Table of lattice parameter a and Young's modulus for crystals with the Heusler structure

I calculated the lattice parameter a and Young's modulus of 8 crystals with the Heusler structure with MACE-MPA-0, using MACE, and collected the results in the following table.

| crystal | a (Å) | Young's modulus (GPa) |
|---|---|---|
| VMn2Si | 5.684 | 273.0 |
| LiRu2W | 6.043 | 252.6 |
| AlRu2W | 6.107 | 231.7 |
| MnMo2Si | 5.986 | 122.5 |
| MnInNi2 | 6.077 | 108.1 |
| Mg2AgAu | 6.617 | 69.5 |
| AgPd2Sn | 6.513 | 54.3 |
| CsNa2As | 7.711 | 14.2 |

I found that a larger lattice parameter a usually went together with a lower Young's modulus. The trend was broken by LiRu2W and MnMo2Si: although the lattice parameter a of LiRu2W (6.043 Å) was larger than that of MnMo2Si (5.986 Å), its Young's modulus (252.6 GPa) was higher than that of MnMo2Si (122.5 GPa). Of all the crystals in the table, VMn2Si had the highest Young's modulus (273.0 GPa), and CsNa2As had the lowest Young's modulus (14.2 GPa).